Here we gather the calculated volume per atom, minimum direct gap, lattice parameter c and density of 7 crystals of space group I4mm that contain oxygen. Every value was obtained with SCAN using VASP 6.6.1.

| crystal | volume per atom (Å³) | minimum direct gap (eV) | c (Å) | density (g/cm³) |
|---|---|---|---|---|
| LaMgAlO4 | 11.9 | 3.480 | 11.4741 | 5.06 |
| LaMgScO4 | 12.2 | 3.354 | 11.8076 | 5.30 |
| LaLuMgO4 | 12.4 | 3.447 | 12.0130 | 7.67 |
| LaYMgO4 | 12.7 | 3.311 | 12.1448 | 5.92 |
| TiWO5 | 17.3 | 1.016 | 9.1870 | 4.27 |
| WSnO5 | 18.4 | 2.745 | 9.2661 | 4.92 |
| ZrWO5 | 19.4 | 1.751 | 9.6836 | 4.33 |

The two ends of the table in lattice parameter c are LaYMgO4, with 12.1448 Å, and TiWO5, with 9.1870 Å, the former having the largest lattice parameter c and the latter the smallest lattice parameter c. A general trend links the two properties, in that a higher density usually comes with a larger lattice parameter c. Compare LaLuMgO4 with LaYMgO4: LaLuMgO4 has the higher density, 7.67 g/cm³ against 5.92 g/cm³, while its lattice parameter c of 12.0130 Å is smaller than the 12.1448 Å of LaYMgO4. If we separate out the 4 crystals that contain lanthanum, their mean lattice parameter c is 11.8599 Å, while the others average 9.3789 Å.